For 11 films with (100) faces, the table reports the surface energy and density of states near the Fermi level as calculated with LDA in CP2K.

```
crystal,crystal structure,film,surface energy (J/m²),DOS within 0.2 eV of the Fermi level (states/eV per atom)
Sc3CoC4(100),Immm,8.4 Å,2.639,0.594
TiSi2(100),Cmcm,3.5 Å,2.480,1.142
ZrAl3(100),I4/mmm,7.9 Å,2.024,0.654
TiSi(100),Cmmm,3.6 Å,1.970,1.018
TiCoNiSi6(100),I4mm,5.4 Å,1.798,0.486
Sc2Ni2Sn(100),P4/mbm,3.5 Å,1.790,0.610
TiNiSi2(100),Pmmn,5.8 Å,1.645,0.536
YVAs4(100),Pmn2_1,5.3 Å,1.119,0.595
ScBSe3(100),I-4m2,5.4 Å,0.950,0.543
Si2Ge2SnC(100),Imm2,5.4 Å,0.918,0.303
Ag3Sn(100),Pmmn,4.8 Å,0.908,0.452
```

The density of states near the Fermi level ranges from 0.303 states/eV per atom for Si2Ge2SnC(100) to 1.142 states/eV per atom for TiSi2(100). Crystals with a higher density of states near the Fermi level tend to have a higher surface energy as well, though not in every case. Against the trend, the surface energy of TiSi(100) is lower than that of Sc3CoC4(100), 1.970 J/m² against 2.639 J/m², although its density of states near the Fermi level is higher, 1.018 states/eV per atom against 0.594 states/eV per atom.